Calculated Poisson's ratio, formation energy, Young's modulus and elastic constant C44, crystals of three elements

For 14 crystals of three elements, the Poisson's ratio, formation energy, Young's modulus and elastic constant C44 were calculated with PET-OMAD-S using UPET 0.3.1. The results are tabulated below.

| crystal | structure | Poisson's ratio | formation energy (eV/atom) | Young's modulus (GPa) | C44 (GPa) |
|---|---|---|---|---|---|
| CdPt2Sn | P-6m2 | 0.40 | −0.378 | 76.06 | 53.7 |
| MoSiAs | P4/nmm | 0.32 | −0.368 | 176.91 | 85.6 |
| Si3Ge5Sn2 | R3m | 0.29 | 0.071 | 79.80 | 26.7 |
| TaNbC2 | P4/mmm | 0.29 | −0.661 | 367.07 | 100.3 |
| ZrHf2N4 | R3m | 0.26 | −1.747 | 307.31 | 109.4 |
| Hf3Ge3N8 | R-3m | 0.26 | −0.842 | 310.62 | 101.1 |
| InAg3Au | R3m | 0.37 | 0.020 | 82.92 | 39.0 |
| Al3In2As5 | R3m | 0.29 | −0.316 | 76.48 | 25.6 |
| CsAu4Se3 | P4/mmm | 0.39 | −0.057 | 28.16 | 16.8 |
| Zn4CdS5 | I-4m2 | 0.32 | −0.781 | 77.11 | 39.9 |
| Zr4AgAu | P4/mmm | 0.38 | −0.273 | 77.93 | 64.7 |
| Zn4CdS5 | R3m | 0.32 | −0.771 | 76.40 | 24.5 |
| Zn2TeS | P3m1 | 0.31 | −0.543 | 68.18 | 19.8 |
| Cu3AuSn4 | P-6m2 | 0.33 | −0.106 | 87.94 | 42.7 |

TaNbC2 came out with the highest Young's modulus (367.07 GPa), while CsAu4Se3 had the lowest Young's modulus (28.16 GPa). A higher elastic constant C44 tended to go with a higher Young's modulus in this table. CdPt2Sn and Si3Ge5Sn2 were one exception. Although CdPt2Sn had the higher elastic constant C44 (53.7 GPa, against 26.7 GPa for Si3Ge5Sn2), its Young's modulus of 76.06 GPa was lower than the 79.80 GPa of Si3Ge5Sn2.